The lattice parameter a, minimum direct gap, formation energy and density of 6 crystals of space group P3m1 that contain sulfur were computed at the PBE+D4 level with VASP 6.6.1. The table below gives the results.

```
crystal     a (Å)  minimum direct gap (eV)  formation energy (eV/atom)  density (g/cm³)
MgHgS2       4.10                      0.8                      -0.863              5.0
AlBiS3       3.83                      1.6                      -0.733              4.7
Ga3InS4      3.65                      1.3                      -0.667              4.2
Ga3InSe2S2   3.74                      0.9                      -0.583              4.7
ZnHgS2       3.96                      0.4                      -0.507              6.1
CdHgS2       4.17                      0.2                      -0.440              6.1
```

Where the lattice parameter a was larger, the density was usually higher too. MgHgS2 (lattice parameter a 4.10 Å, density 5.0 g/cm³) and ZnHgS2 (lattice parameter a 3.96 Å, density 6.1 g/cm³) did not fit: the crystal with the larger lattice parameter a had the lower density.